For 7 crystals that contain gallium, we calculated the maximum zone-centre phonon frequency without LO shift, minimum optical phonon frequency and transverse speed of sound with HSE06 in the unnamed plane-wave code, and the results are collected below.

| crystal | structure | max. phonon at Γ, no LO shift (cm⁻¹) | min. optical phonon at Γ (cm⁻¹) | transverse speed of sound (km/s) |
|---|---|---|---|---|
| GdGa3O6 | R3 | 699 | 127.83 | 3.21 |
| Al4GaIr5 | P4/mmm | 451 | 59.84 | 2.98 |
| Y3GaO | Pm-3m | 431 | 105.22 | 3.00 |
| GaNi5P | P4/mmm | 404 | 137.30 | 3.46 |
| AlGa2Co2 | P-3m1 | 375 | 158.90 | 3.22 |
| GaRh5P | P4/mmm | 356 | 104.52 | 3.03 |
| HfZn3Ga3 | R-3m | 231 | 53.55 | 2.56 |

There is a general tendency here: where the minimum optical phonon frequency is higher, the transverse speed of sound is usually higher as well. One exception is Y3GaO against GaRh5P: Y3GaO has the higher minimum optical phonon frequency (105.22 cm⁻¹ against 104.52 cm⁻¹), yet its transverse speed of sound is lower, at 3.00 km/s compared with 3.03 km/s.